**Summary of calculated mean nearest-neighbour distance and band gap in films with (11-20) faces**

Here we summarize PBEsol calculations in the unnamed plane-wave code of the mean nearest-neighbour distance and band gap for 8 films with (11-20) faces.

| crystal | crystal structure | film | mean nearest-neighbour distance (Å) | band gap (eV) |
|---|---|---|---|---|
| NiBi(11-20) | NiAs type | 4.1 Å | 2.551 | 0.000 |
| Zr4Ta6C5(11-20) | – | 8 Å, Zr at the surface | 2.136 | 0.000 |
| NbSiC2(11-20) | – | 8 Å, Nb at the surface | 1.901 | 0.000 |
| La2MgMnO6(11-20) | R-3 | 5.5 Å | 1.950 | 0.928 |
| AlInP2(11-20) | P3m1 | 10.0 Å | 2.391 | 1.411 |
| MgZn2CdS4(11-20) | P3m1 | 9.8 Å | 2.328 | 2.274 |
| LiCuBrCl(11-20) | P3m1 | 11.6 Å | 2.307 | 2.285 |
| La2O3(11-20) | P-3m1 | 7.8 Å | 2.291 | 2.786 |

Sorting the crystals by band gap does not put them in any recognizable order of mean nearest-neighbour distance. The mean nearest-neighbour distance is largest for NiBi(11-20), with 2.551 Å, and smallest for NbSiC2(11-20), with 1.901 Å.